Listed below are the elastic constant C11, volume per atom and elastic constant C12 of 15 crystals that contain indium. All values were obtained from SevenNet-l3i5 calculations in SevenNet 0.13.0.

```
crystal            structure  C11 (GPa)  volume per atom (Å³)  C12 (GPa)
MgIn3                 P4/mmm      38.35                25.582         33
GaIn3Sb2P2               R3m      65.31                29.819         31
In3AgP2Te2             P-4m2      70.86                30.515         24
InCd2N                  R-3m      80.71                19.656         48
In3AsP2                 P3m1      96.52                27.452         36
AlInAsP                 P3m1     105.27                25.111         39
AlGa3In2P6              P3m1     111.85                22.586         37
InAgO2                  R-3m     152.12                15.459         71
GaInCd2O5           P6_3/mmc     163.68                14.132        105
YGaIn2N4                 I-4     169.55                15.446        118
ScInO3      cubic perovskite     203.65                13.464         79
ScZn4InO7           P6_3/mmc     208.94                12.865        126
Ba2VInO6               Fm-3m     218.20                13.965         97
AlIn3N4                 P3m1     220.74                14.694        107
Lu3GaInN5                R3m     324.20                12.564        153
```

A larger volume per atom is mostly accompanied by a lower elastic constant C12 in this table. Although the volume per atom of YGaIn2N4 (15.446 Å³) is larger than that of ScInO3 (13.464 Å³), the elastic constant C12 of YGaIn2N4 (118 GPa) is higher than that of ScInO3 (79 GPa). A further exception is AlIn3N4: its volume per atom of 14.694 Å³ is larger than that of Ba2VInO6 (13.965 Å³), yet its elastic constant C12 of 107 GPa is higher than that of Ba2VInO6 (97 GPa). Averaged over the 5 crystals that contain phosphorus, the volume per atom is 27.097 Å³, while the other crystals give a mean of 15.783 Å³. In3AgP2Te2 has the largest volume per atom of all entries, 30.515 Å³, while Lu3GaInN5 has the smallest volume per atom, 12.564 Å³.

Synthesizability is not addressed by calculations of this type, and some of these crystals are hypothetical.